### Substitution energy and distance to the site's neighbours for point defects in crystals that contain calcium

This page collects calculated substitution energy and distance to the site's neighbours for 11 point defects in crystals that contain calcium. The calculations used SevenNet-l3i5 as implemented in SevenNet.

| crystal | crystal structure | defect | substitution energy (eV) | mean distance to neighbours (Å) |
|---|---|---|---|---|
| CaCu2O3 | Pmmn | Li-doped, cell of 24 atoms | −2.1 | 2.07 |
| CaIn2Si2 | Cmm2 | As-doped, cell of 30 atoms | −1.2 | 2.81 |
| CaCuP | P6_3/mmc | Pd-doped, cell of 24 atoms | −0.4 | 2.40 |
| CaAgP | P-62m | Zn-doped, cell of 27 atoms | −0.3 | 3.01 |
| Ca4AlBi | P4mm | Sr-doped, cell of 24 atoms | −0.2 | 3.53 |
| Ca2Sn | Pnma | Sr-doped, cell of 24 atoms | 0.2 | 3.30 |
| CaLa2SnO6 | R-3 | Sb-doped, cell of 40 atoms | 1.3 | 2.03 |
| CaNiH3 | cubic perovskite | Mg-doped, cell of 35 atoms | 1.4 | 2.43 |
| Ca6As2Br3Cl3 | P-4m2 | S-doped, cell of 28 atoms | 1.4 | 2.79 |
| CaSnO3 | cubic perovskite | Sc-doped, cell of 40 atoms | 1.5 | 2.77 |
| Ca3SiO5 | R3m | As-doped, cell of 27 atoms | 6.9 | 2.16 |

The substitution energy is highest for As-doped Ca3SiO5 and lowest for Li-doped CaCu2O3, with values of 6.9 eV and −2.1 eV. The substitution energy and the distance to the site's neighbours show no clear relation in this table. The pure elements serve as the reservoir for added or removed atoms, and all defects are neutral.